Listed below are 11 films that contain indium with their ionisation energy and electron affinity, as calculated with LDA in GPAW 26.7.0. Structural relaxation had been carried out earlier with a different method, PBE.

| crystal | crystal structure | film | ionisation energy (eV) | electron affinity (eV) |
|---|---|---|---|---|
| AlIn2Cu3O6(100) | C2/m | 14.3 Å | 5.9 | 5.91 |
| AlInS3(10-10) | R-3 | 5.5 Å | 6.5 | 4.95 |
| AlInP2(11-20) | R3m | 6.1 Å | 5.5 | 4.95 |
| ScInS3(010) | Cm | 5.7 Å | 5.9 | 4.83 |
| InAs(110) | zinc blende | 6.6 Å | 5.1 | 4.66 |
| In2SbAs(11-20) | P3m1 | 6.8 Å | 5.2 | 4.51 |
| GaInP2(11-20) | R3m | 8.1 Å | 5.5 | 4.21 |
| GaIn2AsP2(100) | Imm2 | 8.3 Å | 5.3 | 4.12 |
| GaInAsN(11-20) | P3m1 | 3.8 Å | 5.6 | 3.97 |
| GaInSbAs(11-20) | R3m | 4.4 Å | 5.1 | 3.85 |
| InSb(11-20) | wurtzite | 4.7 Å | 5.1 | 3.67 |

The crystals with the larger electron affinity generally also had the higher ionisation energy. The tendency did not hold for InAs(110) and GaInAsN(11-20). With a larger electron affinity (4.66 eV against 3.97 eV), InAs(110) nevertheless had the lower ionisation energy of the two (5.1 eV against 5.6 eV).